# Density of states near the Fermi level and work function of films with (001) faces

Calculations with LDA in CP2K 2026.2 gave density of states near the Fermi level and work function for 11 films with (001) faces. The results are listed below. Before these calculations, the structures had been relaxed with PBE.

| crystal | crystal structure | film | DOS within 0.2 eV of the Fermi level (states/eV per atom) | work function (eV) |
|---|---|---|---|---|
| TiSi2(001) | Fddd | 6.4 Å | 0.9 | 4.051 |
| Cu2Sb(001) | P4/nmm | 6.1 Å | 0.4 | 5.022 |
| Cu(001) | fcc | 16.3 Å | 0.3 | 4.919 |
| TiSiGe(001) | C2/c | 8.7 Å | 0.8 | 3.962 |
| TiAl4(001) | Immm | 21.1 Å | 0.8 | 4.702 |
| YB12(001) | Fm-3m | 3.7 Å | 0.4 | 6.113 |
| V2Cl(001) | C222 | 5.7 Å | 2.4 | 4.964 |
| Mg2Zn(001) | C2/c | 10.0 Å | 0.3 | 4.030 |
| TiSi(001) | Pnma | 10.0 Å | 0.9 | 4.186 |
| InP(001) | – | 14 Å, In at the surface | 0.6 | 4.949 |
| Ti3Al2Ga(001) | P2/m | 13.9 Å | 1.1 | 4.534 |

The work function varies without clear relation to the density of states near the Fermi level.